Here are the calculated substitution energy, maximum gap near the Fermi level and distance to the site's neighbours of 7 point defects in crystals that contain silicon. Method: PBEsol, run in GPAW 26.7.0.

```
crystal  crystal structure                      defect  substitution energy (eV)  max. gap near the Fermi level (eV)  mean distance to neighbours (Å)
ZrSiC2                 R3m  Nb-doped, cell of 28 atoms                       0.3                               1.068                           2.0432
SiGe5C6               P31m   N-doped, cell of 36 atoms                       0.4                               2.019                           2.0035
Si7Ge6C                 R3   B-doped, cell of 28 atoms                       0.8                               0.425                           2.0973
Si6Ge                   Cm  Sb-doped, cell of 28 atoms                       0.9                               0.392                           2.5755
SiGe                  Imm2   S-doped, cell of 30 atoms                       1.1                               0.323                           2.4870
Si3Ge                P-4m2  Bi-doped, cell of 32 atoms                       1.3                               0.270                           2.6711
HfSiO4            I4_1/amd  Pb-doped, cell of 36 atoms                       8.8                               1.884                           2.2505
```

In most cases, the crystal with the larger distance to the site's neighbours has the smaller maximum gap near the Fermi level. The trend fails for Sb-doped Si6Ge and S-doped SiGe. Sb-doped Si6Ge has the larger distance to the site's neighbours of the two, 2.5755 Å against 2.4870 Å. Still, its maximum gap near the Fermi level is larger, at 0.392 eV against 0.323 eV.